We calculated the maximum zone-centre phonon frequency without LO shift, minimum optical phonon frequency and volume per atom of 7 crystals that contain bromine. The method was r2SCAN+D3(BJ)-ATM, and the runs were done in the unnamed plane-wave code.

| crystal | structure | max. phonon at Γ, no LO shift (cm⁻¹) | min. optical phonon at Γ (cm⁻¹) | volume per atom (Å³) |
|---|---|---|---|---|
| Cs2SeBr6 | Fm-3m | 211.6 | 42.06 | 34.6 |
| TaBiBr8 | P2/m | 250.9 | −25.36 | 32.5 |
| TaAsBr8 | P2/m | 251.8 | −71.05 | 30.1 |
| TaPBr8 | P2/m | 259.2 | −106.17 | 29.3 |
| Au2BrCl | I4_1md | 303.2 | 27.59 | 26.5 |
| Au2BrF | I4_1md | 399.1 | 47.65 | 22.2 |
| C5Br4 | P2_1/c | 1528.9 | 16.60 | 21.6 |

In the table, Cs2SeBr6 has the largest volume per atom. That value is 34.6 Å³. At the other end sits C5Br4, with 21.6 Å³. Line the crystals up by maximum zone-centre phonon frequency without LO shift. Read that line backwards and you have them ordered by volume per atom. Look at the 3 crystals that contain tantalum. On average their volume per atom is 30.6 Å³. For the rest it is 26.2 Å³.

Here is how to read a minus sign in this table. It marks an imaginary phonon frequency. An imaginary frequency means the structure is not stable in this form.